## Debye temperature and bulk modulus of crystals of two elements

Each row gives Debye temperature and bulk modulus for one of 15 crystals of two elements. The numbers were calculated with optB86b-vdW, using VASP 6.6.1.

| crystal | elastic Debye temperature (K) | bulk modulus (GPa) |
|---|---|---|
| CrN (I4/mmm) | 777 | 268.6 |
| FePt3 (Cu3Au type) | 292 | 239.9 |
| Co2P (antifluorite) | 586 | 232.1 |
| MnCo (CsCl type) | 531 | 210.9 |
| Rh2As (antifluorite) | 364 | 204.4 |
| AlCo (CsCl type) | 625 | 186.8 |
| ZnO (wurtzite) | 388 | 138.5 |
| Al2Ni (antifluorite) | 483 | 115.2 |
| PtSn2 (fluorite) | 180 | 99.0 |
| Al2Cu (antifluorite) | 487 | 97.6 |
| ScSi3 (Cu3Au type) | 472 | 95.0 |
| CaPd (CsCl type) | 238 | 61.9 |
| AlSb (zinc blende) | 280 | 51.8 |
| CdSe (zinc blende) | 172 | 49.2 |
| CdTe (zinc blende) | 152 | 38.6 |

CrN has the highest bulk modulus here (268.6 GPa). CdTe has the lowest (38.6 GPa). In this table, bulk modulus and Debye temperature tend to rise together. Compare FePt3 (bulk modulus 239.9 GPa, Debye temperature 292 K) with Al2Cu (bulk modulus 97.6 GPa, Debye temperature 487 K). Here the crystal with the higher bulk modulus has the lower Debye temperature. Among the entries, 3 contain cobalt. Their bulk modulus averages 209.9 GPa, while the other crystals average 121.6 GPa. PtSn2 has a bulk modulus of 99.0 GPa and Al2Cu one of 97.6 GPa. Their Debye temperature values, 180 K and 487 K, lie well apart.